Calculated energy above the bulk, effective electron mass and band gap for single layers

For 6 single layers, energy above the bulk, effective electron mass and band gap were computed at the PBE+D3(BJ) level with VASP 6.6.1, as listed below.

| crystal | energy above the bulk (J/m²) | electron mass (mₑ) | band gap (eV) |
|---|---|---|---|
| MgCd2Cl6 | 0.19 | 0.5 | 4.15 |
| Sb6Te8S | 0.44 | 0.1 | 0.64 |
| AuAsP2Se7 | 0.34 | 0.2 | 0.67 |
| MgIn2Se4 | 0.30 | 0.2 | 0.83 |
| Ga5InSe4S2 | 0.30 | 0.2 | 2.02 |
| LaIO | 0.32 | 0.6 | 3.40 |

Sb6Te8S has the highest energy above the bulk in the table, 0.44 J/m², and MgCd2Cl6 the lowest, 0.19 J/m². As a rule, the entries with higher energies above the bulk show smaller band gaps. LaIO and MgIn2Se4 go against this: LaIO has the higher energy above the bulk (0.32 J/m² against 0.30 J/m²), yet its band gap is larger, 3.40 eV against 0.83 eV.